Mean nearest-neighbour distances of crystals of three elements

For 19 crystals of three elements, the mean nearest-neighbour distances were calculated with r2SCAN, using VASP. The results are gathered in the table below. The column with the mean atomic mass is not calculated. Its values follow from the formula of each crystal.

```
crystal,structure,mean nearest-neighbour distance (Å),mean atomic mass (u)
Be4TeO7,F-43m,1.652,22.97
CoSO4,Cmcm,1.561,25.83
Mg3ZnS4,P-43m,2.390,33.32
NbAl10Mo,R-3,2.710,38.22
ZrTiN2,Cmmm,2.165,41.78
V6WN7,R-3,2.018,41.97
MoSnO5,Pmc2_1,1.839,42.09
TaNbAl10,P312,2.782,45.31
ZrSnO4,P-42_1m,2.074,45.66
LaCoO3,R-3c,2.024,49.17
GaInN2,Cm,2.004,53.14
AgHgH3,cubic perovskite,2.107,62.30
ZnSbS,Pnma,2.440,73.07
Y4Sb2S3,P-6m2,2.815,77.26
TaNbCo4,Pmma,2.485,84.93
W4Si5Ge3,Cm,2.605,91.14
TlHgBr3,cubic perovskite,2.996,128.94
AuPd2Sn,P4/mmm,2.817,132.13
In2AuSb,F-43m,3.166,137.09
```

The mean nearest-neighbour distance of In2AuSb, 3.166 Å, is the largest in the table, while that of CoSO4, 1.561 Å, is the smallest. Crystals with a larger mean nearest-neighbour distance tend to have a higher mean atomic mass as well. The tendency is not without exceptions. Compare NbAl10Mo with GaInN2: the mean nearest-neighbour distance of NbAl10Mo, 2.710 Å, is larger than the 2.004 Å of GaInN2, and yet the mean atomic mass of NbAl10Mo, 38.22 u, is lower than that of GaInN2, 53.14 u. Mg3ZnS4 and MoSnO5 also go against the tendency. Mg3ZnS4 has the larger mean nearest-neighbour distance of the two, 2.390 Å compared with 1.839 Å, but its mean atomic mass of 33.32 u is lower than the 42.09 u of MoSnO5. A similar mean nearest-neighbour distance does not mean a similar mean atomic mass. TaNbAl10 (2.782 Å) and AuPd2Sn (2.817 Å) show this, with mean atomic masses of 45.31 u and 132.13 u.